## Survey of bulk modulus and Debye temperature across crystals of space group R-3m

This table gives the bulk modulus and Debye temperature of 12 crystals of space group R-3m. The values are results of calculations with SevenNet-0 in SevenNet 0.13.0.

\begin{tabular}{lrr}
\hline
crystal & bulk modulus (GPa) & elastic Debye temperature (K) \\
\hline
MoB3 & 274.22 & 693.5 \\
ScZrC2 & 205.25 & 680.5 \\
Sc4InN5 & 175.37 & 609.8 \\
Sc3InN4 & 176.65 & 590.5 \\
Zr2CO & 196.51 & 491.1 \\
Nb2SiC & 197.35 & 423.5 \\
In4C3 & 133.75 & 349.9 \\
NiCu5O8 & 142.72 & 295.6 \\
Al2Tl2SO3 & 68.97 & 250.3 \\
Na2Hf3Cl8 & 39.60 & 216.6 \\
LiTlF4 & 58.80 & 214.3 \\
Cu3AgO2 & 77.93 & 184.6 \\
\hline
\end{tabular}

A trend is visible. Crystals with a higher Debye temperature mostly show a higher bulk modulus. Not every pair follows this. Sc4InN5 has a Debye temperature of 609.8 K, and Nb2SiC one of 423.5 K. The bulk modulus of Sc4InN5 is lower, however, at 175.37 GPa compared with 197.35 GPa. The same holds for Na2Hf3Cl8 and Cu3AgO2. The Debye temperature of Na2Hf3Cl8 is 216.6 K, and that of Cu3AgO2 is 184.6 K. Thus Na2Hf3Cl8 has the higher Debye temperature. Its bulk modulus of 39.60 GPa is nevertheless lower than the 77.93 GPa of Cu3AgO2.